A table of mean nearest-neighbour distance and formation energy for crystals of space group I4mm

For 12 crystals of space group I4mm we list here the mean nearest-neighbour distance and formation energy, which were obtained from calculations with PBE+D3(BJ), carried out in VASP 6.6.1.

| crystal | mean nearest-neighbour distance (Å) | formation energy (eV/atom) |
|---|---|---|
| Ca3TaBiO7 | 2.10 | -2.4180 |
| Bi3SbBr4O4 | 2.56 | -1.2907 |
| Ca3TaPO7 | 2.01 | -2.6335 |
| In2AgBi2 | 3.17 | 0.0496 |
| CuSn7O8 | 2.19 | -1.2451 |
| MgSnS2 | 2.51 | -0.9171 |
| PdPbBi | 2.95 | -0.2152 |
| In2NiBi2 | 2.97 | 0.0360 |
| ZnSn7O8 | 2.19 | -1.3354 |
| LiPtSb3 | 2.79 | -0.1971 |
| Sn3PbO4 | 2.25 | -1.3244 |
| La3YI4O4 | 2.67 | -2.9949 |

The formation energy and the mean nearest-neighbour distance tend to go together: where the formation energy is higher, the mean nearest-neighbour distance is mostly larger as well. Compare CuSn7O8 and La3YI4O4. Although the formation energy of CuSn7O8 is higher (-1.2451 eV/atom against -2.9949 eV/atom), its mean nearest-neighbour distance (2.19 Å) is smaller than the 2.67 Å of La3YI4O4. Of the crystals listed, In2AgBi2 has the largest mean nearest-neighbour distance, 3.17 Å, and Ca3TaPO7 the smallest, at 2.01 Å.